# Results: minimum direct gap, density and volume per atom of crystals that contain arsenic

This section reports the minimum direct gap, density and volume per atom of 10 crystals that contain arsenic. The values were calculated with SIESTA, using RPBE. Mean atomic masses were derived from the formulas and are not outputs of the calculations.

```json
[
  {"crystal": "Li3As", "structure": "P6_3/mmc", "minimum direct gap (eV)": 1.596, "density (g/cm³)": 2.342, "volume per atom (Å³)": 17.0, "mean atomic mass (u)": 23.9},
  {"crystal": "Al4AsP3", "structure": "Cm", "minimum direct gap (eV)": 1.843, "density (g/cm³)": 2.595, "volume per atom (Å³)": 22.1, "mean atomic mass (u)": 34.5},
  {"crystal": "Al8As5P3", "structure": "R3m", "minimum direct gap (eV)": 1.912, "density (g/cm³)": 3.061, "volume per atom (Å³)": 23.2, "mean atomic mass (u)": 42.7},
  {"crystal": "Al3As2P", "structure": "Imm2", "minimum direct gap (eV)": 1.775, "density (g/cm³)": 3.111, "volume per atom (Å³)": 23.3, "mean atomic mass (u)": 43.6},
  {"crystal": "Al2GaAs2P", "structure": "P3m1", "minimum direct gap (eV)": 1.294, "density (g/cm³)": 3.584, "volume per atom (Å³)": 23.5, "mean atomic mass (u)": 50.8},
  {"crystal": "KAsO2", "structure": "R-3m", "minimum direct gap (eV)": 1.569, "density (g/cm³)": 3.900, "volume per atom (Å³)": 15.5, "mean atomic mass (u)": 36.5},
  {"crystal": "GaAlAs2", "structure": "R3m", "minimum direct gap (eV)": 0.704, "density (g/cm³)": 4.159, "volume per atom (Å³)": 24.6, "mean atomic mass (u)": 61.6},
  {"crystal": "Ga3AlAs4", "structure": "P3m1", "minimum direct gap (eV)": 0.307, "density (g/cm³)": 4.450, "volume per atom (Å³)": 25.0, "mean atomic mass (u)": 67.0},
  {"crystal": "CdAs2O6", "structure": "P-31m", "minimum direct gap (eV)": 1.714, "density (g/cm³)": 5.428, "volume per atom (Å³)": 12.2, "mean atomic mass (u)": 39.8},
  {"crystal": "Zr4Co4Sb3As", "structure": "P-43m", "minimum direct gap (eV)": 1.286, "density (g/cm³)": 7.644, "volume per atom (Å³)": 18.8, "mean atomic mass (u)": 86.7}
]
```

Of the crystals listed, Zr4Co4Sb3As has the highest density, 7.644 g/cm³, and Li3As has the lowest density, 2.342 g/cm³. When the crystals are compared in pairs, the one with the higher mean atomic mass usually also has the higher density. This does not hold for Al2GaAs2P compared with CdAs2O6. With a higher mean atomic mass, 50.8 u versus 39.8 u, Al2GaAs2P nonetheless has a lower density, 3.584 g/cm³ versus 5.428 g/cm³. The lower density of Al2GaAs2P compared with CdAs2O6 is explained by its volume per atom of 23.5 Å³, against 12.2 Å³, which outweighs its heavier atoms. Averaged over the 4 crystals that contain phosphorus, the density is 3.088 g/cm³. For the remaining crystals the mean is 4.654 g/cm³.